### Computed volume per atom, Debye temperature, bulk modulus and density of crystals of two elements

Calculations with revPBE in the unnamed code gave the volume per atom, Debye temperature, bulk modulus and density for 8 crystals of two elements, which are tabulated below.

| crystal | volume per atom (Å³) | elastic Debye temperature (K) | bulk modulus (GPa) | density (g/cm³) |
|---|---|---|---|---|
| ScIr3 (Cu3Au type) | 15.50 | 344 | 234.85 | 16.6 |
| HfIr3 (Cu3Au type) | 15.78 | 364 | 268.06 | 19.9 |
| ZrIr3 (Cu3Au type) | 15.88 | 384 | 260.68 | 17.5 |
| FeIr3 (Cu3Au type) | 14.17 | 397 | 273.64 | 18.5 |
| TaN (rock salt) | 10.88 | 399 | 320.88 | 14.9 |
| TaIr3 (Cu3Au type) | 15.23 | 420 | 314.74 | 20.7 |
| InN (rock salt) | 13.25 | 468 | 149.78 | 8.1 |
| TiN (rock salt) | 9.71 | 907 | 266.95 | 5.3 |

Across the table, the volume per atom mostly decreased where the Debye temperature increased. The tendency did not hold for ZrIr3 compared with ScIr3: with a higher Debye temperature (384 K against 344 K), ZrIr3 had a larger volume per atom, 15.88 Å³ against 15.50 Å³. The Debye temperature ranged from 344 K for ScIr3 to 907 K for TiN.